Below are 6 point defects in crystals that contain selenium with their defect formation energy and density of states near the Fermi level, as calculated using the unnamed code with PBEsol.

```
crystal	crystal structure	defect	defect formation energy (eV)	DOS within 0.4 eV of the Fermi level (states/eV per atom)
MgCd3Se4	R-3m	Mg interstitial, cell of 33 atoms	0.06	0.1
Cu3SbSe4	I-42m	Cu-on-Sb antisite, cell of 32 atoms	0.40	0.5
Zr4HfSe10	R-3m	Se vacancy (site 3 of 5), cell of 44 atoms	0.53	0.4
TiSe	NiAs type	Se vacancy, cell of 35 atoms	1.69	0.7
ZrHfTaSe6	–	Se vacancy (next to 1 Hf and 2 Zr), sheet, cell of 26 atoms	2.66	0.4
Sc5As4Se	I4/m	Sc vacancy (next to 4 As and 2 Se), cell of 29 atoms	3.91	0.2
```

At the top of the density of states near the Fermi level range sits the Se vacancy in TiSe with 0.7 states/eV per atom. At the bottom is the Mg interstitial in MgCd3Se4 with 0.1 states/eV per atom. Sorting by defect formation energy does not bring the densities of states near the Fermi level into any recognisable pattern. Defect energies here are for neutral defects, with atoms exchanged with the pure elements.